This table gives the Poisson's ratio, formation energy and longitudinal speed of sound of 6 crystals of space group Cm that contain nitrogen. The values come from SevenNet-l3i5+D3(BJ) calculations run in SevenNet 0.13.0.

| crystal | Poisson's ratio | formation energy (eV/atom) | longitudinal speed of sound (km/s) |
|---|---|---|---|
| AlGa2As3N6 | 0.314 | -0.2441 | 5.5 |
| SiGe2Sn3N8 | 0.283 | -0.1363 | 7.2 |
| Al2GaB3N6 | 0.281 | -0.8690 | 8.5 |
| Y3AlGa2N6 | 0.366 | -1.1172 | 6.1 |
| Sc3AlGa2N6 | 0.340 | -1.3050 | 7.2 |
| Sc3AlInN5 | 0.262 | -1.4524 | 8.4 |

The longitudinal speed of sound mostly falls as the Poisson's ratio rises. Crystals with a higher Poisson's ratio usually show a lower longitudinal speed of sound. Al2GaB3N6 and Sc3AlInN5 form an exception. The Poisson's ratio of Al2GaB3N6 is 0.281, against 0.262 for Sc3AlInN5. The longitudinal speed of sound of Al2GaB3N6 is 8.5 km/s, which is higher than the 8.4 km/s of Sc3AlInN5.